### Table of work function, maximum atomic spin moment and mean nearest-neighbour distance for films that contain phosphorus

Here we compare 12 films that contain phosphorus. We calculate their work function, maximum atomic spin moment and mean nearest-neighbour distance with PBE, using VASP 6.6.1.

```
crystal         crystal structure                     film  work function (eV)  max. spin moment of an atom (μB)  mean nearest-neighbour distance (Å)
NbCrP(001)                   Pnma                    3.7 Å                4.12                             0.421                                2.404
Fe3Sb4P2(010)                   –   10 Å, P at the surface                4.63                             1.003                                2.362
Co2Ir4P3(111)                   –  10 Å, Co at the surface                4.22                             1.144                                2.370
CrP(001)                     Pnma                    5.9 Å                4.99                             1.720                                2.293
CaFe2AsP(101)                   –   7 Å, As at the surface                4.59                             1.887                                2.357
CaFe2SbP(101)                   –   7 Å, Sb at the surface                4.56                             2.070                                2.406
MnP(001)                     Pnma                    8.8 Å                4.93                             2.345                                2.275
KMnP(100)                  P4/nmm                    7.6 Å                3.06                             2.835                                2.586
NaMnP(100)                 P4/nmm                    5.6 Å                3.15                             2.863                                2.512
Cr3Sb2P(10-10)                  –   10 Å, P at the surface                4.61                             3.070                                2.616
MnSb3P(110)                     –    8 Å, P at the surface                4.78                             3.418                                2.494
Mn3Bi2P(10-10)                  –   11 Å, P at the surface                4.58                             3.619                                2.715
```

- We find the largest maximum atomic spin moment for Mn3Bi2P(10-10), at 3.619 μB, and the smallest maximum atomic spin moment for NbCrP(001), at 0.421 μB.
- Crystals with a larger maximum atomic spin moment mostly have a larger mean nearest-neighbour distance as well.
- Compare MnP(001) and NbCrP(001). The maximum atomic spin moment of MnP(001) is larger, 2.345 μB against 0.421 μB, but its mean nearest-neighbour distance is smaller: 2.275 Å against 2.404 Å.
- The 5 crystals that contain manganese have a mean maximum atomic spin moment of 3.016 μB, while the others average 1.616 μB.